We now look at 8 crystals that contain germanium. Their density and volume per atom, as given below, come from PBEsol calculations carried out in GPAW. The mean atomic mass is simply worked out from the formula, so it is not a result of the calculations.

\begin{tabular}{lrrrr}
\hline
crystal & structure & mean atomic mass (u) & density (g/cm³) & volume per atom (Å³) \\
\hline
HfPtGe & half-Heusler & 149 & 13.0 & 19.0 \\
Ta2Ge & CdI2 type & 145 & 13.5 & 17.8 \\
SiGe4Sn2Pb & Pm & 95 & 5.8 & 27.2 \\
Co2PdGe & Heusler & 74 & 10.0 & 12.3 \\
Ba2ReGeO6 & P-3m1 & 63 & 7.1 & 14.8 \\
Ge2SeS3 & Imm2 & 53 & 4.5 & 19.9 \\
ZrNbGe2O6 & Pmm2 & 43 & 5.3 & 13.3 \\
Si2GeP4 & P2\_1/m & 36 & 2.7 & 21.9 \\
\hline
\end{tabular}

The density ranges from 2.7 g/cm³ for Si2GeP4 up to 13.5 g/cm³ for Ta2Ge. Crystals with a higher mean atomic mass mostly have a higher density as well, although this is a tendency rather than a strict rule. Not every pair follows this. Although HfPtGe has a higher mean atomic mass than Ta2Ge (149 u against 145 u), its density is lower (13.0 g/cm³ against 13.5 g/cm³). The lower density of HfPtGe comes entirely from the space its atoms occupy. Its volume per atom is 19.0 Å³, whereas for Ta2Ge it is 17.8 Å³, and this difference is large enough to offset the heavier atoms of HfPtGe.

We should keep in mind that these results do not show whether each crystal can be made. Some are known only from calculations.